# Defect formation energy and maximum shift of a host atom of antimony interstitials

For 7 antimony interstitials, the defect formation energy and maximum shift of a host atom were calculated with PET-OMAD-S using UPET. The results are collected in the following table.

| crystal | crystal structure | defect | defect formation energy (eV) | max. shift of a host atom (Å) |
|---|---|---|---|---|
| RuSb2 | Pnnm | Sb interstitial, cell of 25 atoms | 4.59 | 1.151 |
| Ga4Sb3As | P-43m | Sb interstitial, cell of 33 atoms | 2.83 | 2.207 |
| Na2Ti2Sb2O | I4/mmm | Sb interstitial, cell of 36 atoms | 2.81 | 0.841 |
| In6SbAs5 | Pm | Sb interstitial, cell of 25 atoms | 2.66 | 1.161 |
| K2HfSb2S6 | P-3 | Sb interstitial, cell of 34 atoms | 2.37 | 0.235 |
| GaIn4Sb5 | R3m | Sb interstitial, cell of 31 atoms | 1.70 | 1.563 |
| GeSb2Te3Se | R3m | Sb interstitial, cell of 29 atoms | 1.48 | 0.866 |

Among the entries, the Sb interstitial in Ga4Sb3As has the largest maximum shift of a host atom, at 2.207 Å, and the Sb interstitial in K2HfSb2S6 has the smallest maximum shift of a host atom, at 0.235 Å. Knowledge of the defect formation energy of a crystal in this table gives little indication of its maximum shift of a host atom. Although the defect formation energy of the Sb interstitial in Ga4Sb3As (2.83 eV) is close to that of the Sb interstitial in Na2Ti2Sb2O (2.81 eV), the two differ clearly in maximum shift of a host atom, with 2.207 Å against 0.841 Å.